Calculated mean nearest-neighbour distance and work function for films that contain tin

The table below lists the mean nearest-neighbour distance and work function of 11 films that contain tin, calculated with PBE in CP2K 2026.2.

\begin{tabular}{lrrrr}
\hline
crystal & crystal structure & film & mean nearest-neighbour distance (Å) & work function (eV) \\
\hline
Si3Ge3Sn2Pb4(010) & – & 8 Å, Pb at the surface & 2.623 & 3.873 \\
GeSn(10-10) & NiAs type & 7.1 Å & 2.910 & 4.118 \\
Pd3Sn2Bi(100) & – & 9 Å, Bi at the surface & 2.742 & 4.192 \\
TiSiSn(001) & – & 7 Å, Sn at the surface & 2.594 & 4.221 \\
AlCu2Sn(10-10) & – & 7 Å, Al at the surface & 2.501 & 4.237 \\
PtSn4(001) & Ccce & 9.8 Å & 2.740 & 4.338 \\
Ag3Sn(100) & – & 7 Å, Ag at the surface & 2.986 & 4.365 \\
CuAg2Sn(010) & P2\_1/m & 9.3 Å & 2.753 & 4.463 \\
CuAuSn(001) & – & 13 Å, Sn at the surface & 2.750 & 4.566 \\
Pd3Sn(111) & Cu3Au type & 4.7 Å & 2.817 & 4.803 \\
HfSnSe4(001) & I4\_1/a & 6.9 Å & 2.643 & 5.955 \\
\hline
\end{tabular}

The mean nearest-neighbour distance and the work function appeared unrelated for this set.